For 9 crystals of space group Cmmm, the band gaps were calculated with PBE+D3(BJ) in VASP 6.6.1. The results are listed in the table below. All calculations used structures previously relaxed with PBEsol. The mean atomic mass is not a calculated result. It follows directly from the chemical formula.

```
crystal  mean atomic mass (u)  band gap (eV)
MgZnO2                     30            2.0
La3Si7                     61            0.0
La3Ge7                     93            0.0
Li6ICl5                    29            5.6
SnSiO4                     35            2.2
Sn3PbO8                    58            0.2
La3Pb7                    187            0.0
La3Sn7                    125            0.0
Ag6ICl5                    79            0.7
```

Averaged over the 4 crystals that contain lanthanum, the band gap is 0.0 eV, compared with 2.1 eV for the rest. There is a general tendency for the mean atomic mass to be lower where the band gap is larger. SnSiO4 and MgZnO2 run against this tendency. Although the band gap of SnSiO4 is larger, 2.2 eV as against 2.0 eV, its mean atomic mass (35 u) is higher than that of MgZnO2 (30 u).